This report covers 11 crystals of four elements. Their minimum direct gaps were obtained from LDA+U calculations carried out with VASP. The crystal structures were relaxed beforehand with PBE, a different method from the one used for these values. We list the mean atomic mass as well, but it is fixed by the formula and not computed in these runs.

```
crystal             mean atomic mass (u)  minimum direct gap (eV)
Sr2TiSnO6 (Amm2)                    43.8                      3.1
BaSrTi2O6 (Pm)                      41.7                      2.8
Ca2ZrTiO6 (P4/mmm)                  31.5                      2.8
Ba2ZrTiO6 (P4/mmm)                  51.0                      2.6
ZrTiPb2O6 (P4/mmm)                  64.9                      2.2
BaSrTi2O6 (Fm-3m)                   41.7                      2.2
TaNbV2O10 (Amm2)                    38.3                      1.7
Sr2TiPbO6 (Amm2)                    52.6                      1.6
Cu2Ag2BrCl3 (Pmm2)                  66.1                      0.3
ZnSnAsP (Cc)                        72.5                      0.2
ZnCdHg2S4 (Cm)                      88.4                      0.1
```

Among these crystals, ZnCdHg2S4 has the smallest minimum direct gap, 0.1 eV, while Sr2TiSnO6 has the largest minimum direct gap, 3.1 eV. Crystals with a larger minimum direct gap tend to have a lower mean atomic mass, though this is not a strict rule. An example that breaks the trend is Sr2TiSnO6, which has a larger minimum direct gap than TaNbV2O10 (3.1 eV and 1.7 eV) but a mean atomic mass that is higher (43.8 u and 38.3 u).